The table lists the mean nearest-neighbour distance and minimum direct gap of 17 crystals that contain calcium. All values were calculated with LAK in VASP.

| crystal | structure | mean nearest-neighbour distance (Å) | minimum direct gap (eV) |
|---|---|---|---|
| CaCl2 | Pnnm | 2.73 | 6.2 |
| KCaCl3 | cubic perovskite | 2.90 | 5.7 |
| CsCaBr3 | P6_3/mmc | 3.09 | 4.9 |
| Ca2ZrSnO6 | Fm-3m | 2.20 | 4.4 |
| CaZr2PbO6 | P4/mmm | 2.24 | 3.4 |
| Cs4CaPb3Br12 | Im-3m | 3.17 | 3.1 |
| CaTiO3 | cubic perovskite | 2.10 | 3.0 |
| Ca2TeS | R-3m | 3.00 | 2.8 |
| CaMg2As2 | P-3m1 | 2.74 | 2.7 |
| Ca2NCl | P-3m1 | 2.58 | 2.7 |
| SrCaTi2O6 | Cmcm | 2.08 | 2.6 |
| CaAl2C2 | P-3m1 | 2.19 | 2.4 |
| Ca3SeO2 | P-3m1 | 2.56 | 2.4 |
| K2Ca2SbAs | P4mm | 3.17 | 2.1 |
| CaTi2PbO6 | Cmcm | 2.09 | 1.8 |
| Ca4Bi2O | I4/mmm | 2.73 | 1.3 |
| CaMg2BiP | P3m1 | 2.77 | 1.1 |

We find no clear link between mean nearest-neighbour distance and minimum direct gap in these crystals. With similar mean nearest-neighbour distances of 2.73 Å and 2.77 Å, CaCl2 and CaMg2BiP still differ in minimum direct gap, at 6.2 eV and 1.1 eV. The 3 crystals that contain chlorine have a mean minimum direct gap of 4.9 eV. The others have a mean of 2.7 eV.